## Computed work function and density of states near the Fermi level for films that contain carbon

The table below lists the work function and density of states near the Fermi level of 7 films that contain carbon, which I calculated with revPBE in SIESTA 5.4.2. All calculations used structures that had previously been relaxed with PBE.

```
crystal         crystal structure                    film  work function (eV)  DOS within 0.2 eV of the Fermi level (states/eV per atom)
Fe3C(100)                       –  8 Å, Fe at the surface               3.543                                                      0.861
Nb2C(10-10)             CdI2 type                  16.3 Å               2.575                                                      0.591
ZrZnAgC2(100)               I-4m2                   8.1 Å               3.800                                                      0.286
Ta2VC3(10-10)               P-3m1                   8.1 Å               3.760                                                      0.402
Fe7Os2C3(100)                   –  8 Å, Os at the surface               4.726                                                      0.944
Mo2C(010)                    Pbcn                   6.1 Å               3.679                                                      0.765
HfTi2C3(10-10)              P-3m1                   8.2 Å               3.508                                                      0.603
```

The density of states near the Fermi level and the work function do not appear to be related in any clear way here. The lowest density of states near the Fermi level in this set is that of ZrZnAgC2(100) (0.286 states/eV per atom), and the highest is that of Fe7Os2C3(100) (0.944 states/eV per atom).